# Calculated density, mean nearest-neighbour distance and formation energy for crystals of space group R3 that contain oxygen

The table lists density, mean nearest-neighbour distance and formation energy for 14 crystals of space group R3 that contain oxygen. All values were calculated with SevenNet-0 in SevenNet 0.13.0.

| crystal | density (g/cm³) | mean nearest-neighbour distance (Å) | formation energy (eV/atom) |
|---|---|---|---|
| ScAl3O6 | 3.90 | 1.8981 | -3.141 |
| Ba3Mg2CdB3O9F3 | 4.39 | 1.7758 | -2.819 |
| Al3GaO6 | 4.52 | 1.8865 | -2.745 |
| LuAl2BiO6 | 8.23 | 1.9801 | -2.714 |
| MgTi2GeO6 | 4.24 | 1.9530 | -2.555 |
| LaScIn2O6 | 6.11 | 2.1489 | -2.535 |
| YAl4Ga2InO12 | 5.13 | 1.9464 | -2.515 |
| ScGa3O6 | 5.52 | 1.9626 | -2.264 |
| ScAlInBiO6 | 5.98 | 2.0365 | -2.217 |
| ScIn3O6 | 6.21 | 2.1299 | -2.074 |
| MgCdGeSnO6 | 6.19 | 1.9948 | -1.739 |
| MgZn5O6 | 5.00 | 1.9972 | -1.672 |
| AlBi3O6 | 8.62 | 2.0779 | -1.597 |
| ZnCuSn2O6 | 6.51 | 2.0479 | -1.321 |

The highest density in the table belongs to AlBi3O6. The lowest belongs to ScAl3O6. Compare mean nearest-neighbour distance and density. In most cases, the crystal with the larger mean nearest-neighbour distance also has the higher density. The tendency does not hold for LaScIn2O6 and LuAl2BiO6. The mean nearest-neighbour distance is 2.1489 Å for LaScIn2O6 and 1.9801 Å for LuAl2BiO6. The density is 6.11 g/cm³ for LaScIn2O6 and 8.23 g/cm³ for LuAl2BiO6, so lower for LaScIn2O6.